Listed here are 18 crystals of three elements with their mean nearest-neighbour distance, formation energy and density, all calculated at the r2SCAN level using the unnamed plane-wave code.

```json
[
  {"crystal": "LaScO3", "structure": "P3m1", "mean nearest-neighbour distance (Å)": 2.1893, "formation energy (eV/atom)": -3.602, "density (g/cm³)": 5.54},
  {"crystal": "Sr3Zr2O7", "structure": "I4/mmm", "mean nearest-neighbour distance (Å)": 2.1988, "formation energy (eV/atom)": -3.457, "density (g/cm³)": 5.16},
  {"crystal": "CaWO4", "structure": "I4_1/a", "mean nearest-neighbour distance (Å)": 1.8970, "formation energy (eV/atom)": -2.876, "density (g/cm³)": 6.13},
  {"crystal": "BaTa3O6", "structure": "R3m", "mean nearest-neighbour distance (Å)": 2.1165, "formation energy (eV/atom)": -2.372, "density (g/cm³)": 10.36},
  {"crystal": "TlAsF6", "structure": "R-3", "mean nearest-neighbour distance (Å)": 1.8959, "formation energy (eV/atom)": -2.338, "density (g/cm³)": 5.39},
  {"crystal": "MgZn4O5", "structure": "Imm2", "mean nearest-neighbour distance (Å)": 1.9671, "formation energy (eV/atom)": -1.869, "density (g/cm³)": 5.15},
  {"crystal": "InWO3", "structure": "cubic perovskite", "mean nearest-neighbour distance (Å)": 2.1516, "formation energy (eV/atom)": -1.669, "density (g/cm³)": 9.17},
  {"crystal": "TaNb2N3", "structure": "Cm", "mean nearest-neighbour distance (Å)": 2.2149, "formation energy (eV/atom)": -1.303, "density (g/cm³)": 10.44},
  {"crystal": "Zr2AlSi2", "structure": "Immm", "mean nearest-neighbour distance (Å)": 2.5792, "formation energy (eV/atom)": -0.798, "density (g/cm³)": 5.14},
  {"crystal": "Pb7Se2S5", "structure": "C2/m", "mean nearest-neighbour distance (Å)": 2.9984, "formation energy (eV/atom)": -0.684, "density (g/cm³)": 7.65},
  {"crystal": "ThAu2Ge2", "structure": "P4/nmm", "mean nearest-neighbour distance (Å)": 2.7015, "formation energy (eV/atom)": -0.483, "density (g/cm³)": 12.43},
  {"crystal": "In3NiPd", "structure": "P3m1", "mean nearest-neighbour distance (Å)": 2.6938, "formation energy (eV/atom)": -0.373, "density (g/cm³)": 9.00},
  {"crystal": "Ni3RuSi8", "structure": "Cmmm", "mean nearest-neighbour distance (Å)": 2.3427, "formation energy (eV/atom)": -0.366, "density (g/cm³)": 5.17},
  {"crystal": "ZrTiNi2", "structure": "Heusler", "mean nearest-neighbour distance (Å)": 2.6824, "formation energy (eV/atom)": -0.302, "density (g/cm³)": 7.17},
  {"crystal": "LiAg2Sn", "structure": "Pm-3m", "mean nearest-neighbour distance (Å)": 2.7462, "formation energy (eV/atom)": -0.116, "density (g/cm³)": 7.80},
  {"crystal": "In2Cd3Ag3", "structure": "Fmmm", "mean nearest-neighbour distance (Å)": 3.0381, "formation energy (eV/atom)": 0.006, "density (g/cm³)": 9.17},
  {"crystal": "Li2TiAl", "structure": "Heusler", "mean nearest-neighbour distance (Å)": 2.6725, "formation energy (eV/atom)": 0.086, "density (g/cm³)": 2.51},
  {"crystal": "Ni3Ag2Sn2", "structure": "Cm", "mean nearest-neighbour distance (Å)": 2.5235, "formation energy (eV/atom)": 0.089, "density (g/cm³)": 8.99}
]
```

The formation energy ranges from -3.602 eV/atom for LaScO3 to 0.089 eV/atom for Ni3Ag2Sn2. In most cases a crystal with a larger mean nearest-neighbour distance also has a higher formation energy. One exception is Pb7Se2S5, whose mean nearest-neighbour distance of 2.9984 Å is larger than the 2.5235 Å of Ni3Ag2Sn2, whilst its formation energy, -0.684 eV/atom, is lower than 0.089 eV/atom. LaScO3 and TlAsF6 are a further exception: LaScO3 has the larger mean nearest-neighbour distance (2.1893 Å against 1.8959 Å), yet its formation energy is lower (-3.602 eV/atom against -2.338 eV/atom). LaScO3 and TaNb2N3 have nearly the same mean nearest-neighbour distance (2.1893 Å and 2.2149 Å) but clearly different formation energies (-3.602 eV/atom and -1.303 eV/atom). The mean formation energy is -2.641 eV/atom for the 6 crystals that contain oxygen and -0.548 eV/atom for the others.